The bulk modulus, volume per atom and phonon-limited resistivity at 300 K of crystals of space group P3m1

For 12 crystals of space group P3m1, the following table gives the bulk modulus, volume per atom and phonon-limited resistivity at 300 K as calculated with PBEsol in the unnamed code.

| crystal | bulk modulus (GPa) | volume per atom (Å³) | resistivity from phonons at 300 K (μΩ cm) |
|---|---|---|---|
| Ti2AlAg | 116.9 | 16.40 | 85 |
| NbAlPC | 138.5 | 15.84 | 25 |
| Al3NiPt | 151.3 | 14.74 | 6 |
| TaVMoP3 | 212.2 | 14.19 | 23 |
| Ga2Cu3Ag | 120.8 | 13.71 | 8 |
| Ta3MoC2 | 274.1 | 13.26 | 17 |
| Al3CoNiRu | 194.3 | 12.08 | 9 |
| Zr2HfCN2 | 261.7 | 11.98 | 14 |
| ZrNbCN | 283.3 | 11.40 | 21 |
| Hf2WCN2 | 291.0 | 11.23 | 47 |
| Nb2W2CN3 | 361.3 | 10.38 | 15 |
| HfTi2CN2 | 275.8 | 10.26 | 21 |

The phonon-limited resistivity at 300 K ranges from 6 μΩ cm for Al3NiPt up to 85 μΩ cm for Ti2AlAg. We looked for a connection between the volume per atom and the phonon-limited resistivity at 300 K in these data, but there is no clear one. These results do not show whether each crystal can be made. Some of them exist only on paper so far.